## Films with (11-20) faces that contain carbon compared by surface energy and mean nearest-neighbour distance

The table covers 15 films with (11-20) faces that contain carbon. For each one it lists the surface energy and mean nearest-neighbour distance, as calculated in UPET with PET-OMat-S.

```
crystal,crystal structure,film,surface energy (J/m²),mean nearest-neighbour distance (Å)
Ta2AlC(11-20),P6_3/mmc,4.6 Å,2.63,2.26
Ti4AlCdC2(11-20),P-6m2,7.6 Å,2.13,2.25
Y2MgC2(11-20),P-6m2,7.5 Å,0.91,2.25
Zr2CN(11-20),R-3m,4.9 Å,2.95,2.24
Ge4SnC(11-20),P3m1,3.9 Å,0.25,2.24
GeSn2C(11-20),R3m,3.9 Å,0.45,2.24
Hf2CN(11-20),R-3m,6.4 Å,2.85,2.12
Al2TeC(11-20),R3m,7.2 Å,0.42,2.10
CdSiTeC(11-20),R3m,5.8 Å,0.41,2.07
ZrCrCN(11-20),P3m1,4.5 Å,1.58,2.01
Si2GeC(11-20),P3m1,7.1 Å,0.85,2.00
Si3C(11-20),R3m,6.8 Å,0.92,1.99
ZnAl3C3(11-20),R3m,5.1 Å,1.65,1.90
VGaC2(11-20),R3m,8.2 Å,1.68,1.89
TaSi3C4(11-20),P3m1,6.3 Å,2.11,1.85
```

If you look for a link between surface energy and mean nearest-neighbour distance in these data, you will not find a clear one. If we sort the table by surface energy, Zr2CN(11-20) comes out on top with 2.95 J/m² and Ge4SnC(11-20) at the bottom with 0.25 J/m².